The values in the table are computed ones: the substitution energy and distance to the site's neighbours of 8 point defects in crystals that contain phosphorus, from LDA runs in Quantum ESPRESSO 7.5.

| crystal | crystal structure | defect | substitution energy (eV) | mean distance to neighbours (Å) |
|---|---|---|---|---|
| Al4Ga2As5P | P3m1 | Te-doped, cell of 36 atoms | 1.029 | 2.68 |
| MoP | WC type | Sb-doped, cell of 36 atoms | 3.011 | 2.57 |
| GaIn2AsP2 | P3m1 | Cd-doped, cell of 24 atoms | 1.104 | 2.55 |
| TaWMo3P5 | P3m1 | As-doped, cell of 40 atoms | 1.000 | 2.52 |
| TaNbP2 | Imm2 | S-doped, +0.5% biaxial strain in the (010) plane, cell of 36 atoms | -0.542 | 2.50 |
| GaIn5As3P3 | P3m1 | Ge-doped, cell of 48 atoms | 0.983 | 2.43 |
| Al2AsP | P-4m2 | S-doped, cell of 32 atoms | -0.301 | 2.42 |
| GaIn5P6 | Pm | Ge-doped, cell of 24 atoms | 0.998 | 2.39 |

A larger distance to the site's neighbours is usually found in the crystals with a higher substitution energy, although not in every case. An example that breaks the trend is Ge-doped GaIn5P6, which has a higher substitution energy than S-doped TaNbP2 (0.998 eV and -0.542 eV) but a distance to the site's neighbours that is smaller (2.39 Å and 2.50 Å).

Among these crystals, Ge-doped GaIn5P6 has the smallest distance to the site's neighbours, 2.39 Å, while Te-doped Al4Ga2As5P has the largest distance to the site's neighbours, 2.68 Å. Of the crystals in the table, 3 contain indium. Their mean distance to the site's neighbours is 2.46 Å, while the others have a mean of 2.54 Å.